### Computed minimum direct gaps: crystals of two elements

CP2K calculations with PBE give the minimum direct gaps listed here for 9 crystals of two elements. Structures had been relaxed with r2SCAN before these calculations. The mean atomic mass is not a calculated result. It follows from the formula.

| crystal | minimum direct gap (eV) | mean atomic mass (u) |
|---|---|---|
| AlP (wurtzite) | 2.458 | 29 |
| ZrO2 (P2_1/c) | 3.628 | 41 |
| Si11Ge5 (Pm) | 0.379 | 42 |
| Y2O3 (P-3m1) | 4.557 | 45 |
| SnO2 (rutile) | 0.850 | 50 |
| SiGe (P6_3mc) | 0.325 | 50 |
| RbBr (rock salt) | 4.231 | 83 |
| KI (Cmcm) | 3.671 | 83 |
| TlI (Cmcm) | 2.078 | 166 |

Minimum direct gap ranges from 0.325 eV for SiGe to 4.557 eV for Y2O3. The minimum direct gap does not follow the mean atomic mass in any clear way here.